**Layer spacing, mean nearest-neighbour distance and band gap of sheets that contain tin**

Calculations with rev-vdW-DF2 in Quantum ESPRESSO gave the layer spacing, mean nearest-neighbour distance and band gap of 12 sheets that contain tin. The table below shows the results.

| crystal | form | layer spacing (Å) | mean nearest-neighbour distance (Å) | band gap (eV) |
|---|---|---|---|---|
| TaSn3Se8 | 2 layers | 6.1708 | 2.635 | 0.000 |
| HfSnTe2Se2 | 2 layers | 6.5671 | 2.744 | 0.000 |
| SnTeS | parallel, Te over Sn | 6.3699 | 2.756 | 0.000 |
| SnBi2Te2Se2 | 2 layers | 13.7699 | 2.974 | 0.000 |
| SnTe | 2 layers | 8.3556 | 2.957 | 0.273 |
| GeSn2Se6 | 2 layers | 6.1302 | 2.626 | 0.316 |
| ZrSn3S8 | 2 layers | 5.8961 | 2.580 | 0.647 |
| GeSnSe2 | 4 layers | 5.7190 | 2.642 | 0.674 |
| PtSnS4 | 2 layers | 5.5929 | 2.436 | 0.956 |
| PtSn2S6 | 2 layers | 5.6861 | 2.479 | 1.397 |
| BaSnF4 | 2 layers | 10.8491 | 2.342 | 3.514 |
| BaSn2PbF8 | 2 layers | 6.9410 | 2.278 | 3.913 |

Among these crystals, the mean nearest-neighbour distance is largest for SnBi2Te2Se2 and smallest for BaSn2PbF8. The values are 2.974 Å and 2.278 Å. The mean nearest-neighbour distance and the band gap tend to move in opposite directions. A larger mean nearest-neighbour distance usually goes with a smaller band gap. SnTe goes against this tendency when set beside TaSn3Se8. Its mean nearest-neighbour distance is larger (2.957 Å against 2.635 Å). Its band gap is larger (0.273 eV against 0.000 eV). GeSnSe2 is another exception. Its mean nearest-neighbour distance of 2.642 Å is larger than that of GeSn2Se6 (2.626 Å), yet its band gap of 0.674 eV is larger than the 0.316 eV of GeSn2Se6.